The table below lists the ionisation energy, electron affinity and band gap of 8 sheets that contain molybdenum, as I calculated them with r2SCAN+rVV10 in VASP. The crystal structures come from an earlier relaxation with PBE+D3(BJ).

```
crystal	form	ionisation energy (eV)	electron affinity (eV)	band gap (eV)
MoTe2	turned 180°, Te over a hollow	5.001	3.87	1.1
Mo2Se3S	2 layers	5.066	3.95	1.1
WMoSe4	single layer	5.421	3.77	1.6
MoSe2	single layer	5.528	3.86	1.7
MoSeS	single layer	5.774	3.99	1.8
MoS2	turned 180°, S over S	5.884	4.23	1.7
WMoS4	single layer	6.025	4.10	1.9
WMoO4	2 layers	6.708	5.65	1.1
```

In this table the highest ionisation energy belongs to WMoO4, with 6.708 eV, and the lowest ionisation energy to MoTe2, with 5.001 eV. Where the electron affinity is larger, the ionisation energy tends to be higher too. One deviation concerns MoTe2 and WMoSe4: with 3.87 eV against 3.77 eV, MoTe2 has the larger electron affinity, yet its ionisation energy, 5.001 eV, is lower than the 5.421 eV of WMoSe4. Separating out the 3 crystals that contain tungsten gives a mean ionisation energy of 6.051 eV for them and 5.451 eV for the rest.